**Results for point defects in crystals that contain indium: change in volume per atom, maximum gap near the Fermi level and distance to the site's neighbours**

Below are the change in volume per atom, maximum gap near the Fermi level and distance to the site's neighbours of 12 point defects in crystals that contain indium. All values come from r2SCAN+rVV10 calculations run in the unnamed plane-wave code.

| crystal | crystal structure | defect | change in volume (%) | max. gap near the Fermi level (eV) | mean distance to neighbours (Å) |
|---|---|---|---|---|---|
| In4CuAg3Te8 | P-4 | Sb-doped, cell of 32 atoms | −0.3 | 0.38 | 2.70 |
| InP | zinc blende | Te-doped, cell of 32 atoms | 1.8 | 0.80 | 2.73 |
| AgInTe2 | I-42d | Cd-doped, cell of 32 atoms | −0.5 | 0.59 | 2.81 |
| In2S3 | R-3c | I-doped, cell of 30 atoms | 4.2 | 0.84 | 3.11 |
| InS | Pnnm | Hg-doped, cell of 32 atoms | −2.9 | 0.96 | 2.70 |
| Mg2InAgTe4 | I-42m | Pb-doped, cell of 40 atoms | 1.0 | 0.90 | 3.00 |
| CuInS2 | I-42d | Sb-doped, cell of 32 atoms | 1.3 | 0.40 | 2.64 |
| InSe | R3m | 7.14% Au | −0.3 | 0.34 | 2.58 |
| InO | I4/mmm | 25% Pb | 9.4 | 0.28 | 2.30 |
| ScInTe3 | Cmc2_1 | Bi-doped, cell of 30 atoms | −0.6 | 0.23 | 2.92 |
| AlGaIn2N4 | Cm | 25% Si | −0.7 | 1.15 | 1.78 |
| InCuO2 | P6_3/mmc | 12.5% Sn, −3.6% biaxial strain in the (0001) plane | 0.5 | 0.33 | 2.09 |

AlGaIn2N4 with 25% Si shows the largest maximum gap near the Fermi level in the table (1.15 eV). The smallest maximum gap near the Fermi level belongs to Bi-doped ScInTe3 (0.23 eV). Sorting by maximum gap near the Fermi level does not produce any recognizable order in the change in volume per atom. Averaged over the 3 crystals that contain copper, the maximum gap near the Fermi level is 0.37 eV. For the rest of the table the mean is 0.68 eV.